### Films that contain oxygen: ionisation energy and mean nearest-neighbour distance

The values of ionisation energy and mean nearest-neighbour distance shown here for 8 films that contain oxygen were obtained from calculations with r2SCAN, run in the unnamed code.

| crystal | crystal structure | film | ionisation energy (eV) | mean nearest-neighbour distance (Å) |
|---|---|---|---|---|
| SiO2(001) | rutile | 6.7 Å | 7.14 | 1.698 |
| AlGaO3(11-20) | R-3 | 9.9 Å | 7.33 | 1.846 |
| LiNbO3(11-20) | R3c | 5.1 Å | 6.61 | 1.851 |
| LaNbO4(110) | C2/c | 14.6 Å | 5.28 | 1.960 |
| KNa2AsO4(100) | I-42m | 14.3 Å | 6.55 | 1.961 |
| ZnCdO2(11-20) | P3m1 | 13.5 Å | 5.69 | 1.992 |
| SrZnO2(100) | Pnma | 11.6 Å | 5.13 | 2.041 |
| Ba2HfO4(001) | I4/mmm | 13.3 Å | 3.82 | 2.272 |

As a rule, though not without exceptions, the mean nearest-neighbour distance is smaller for crystals whose ionisation energy is higher. The comparison of AlGaO3(11-20) with SiO2(001) runs against the tendency: the ionisation energy of AlGaO3(11-20) is higher (7.33 eV against 7.14 eV), whereas its mean nearest-neighbour distance is larger (1.846 Å against 1.698 Å). In ionisation energy, the table spans from Ba2HfO4(001), at 3.82 eV, up to AlGaO3(11-20), at 7.33 eV.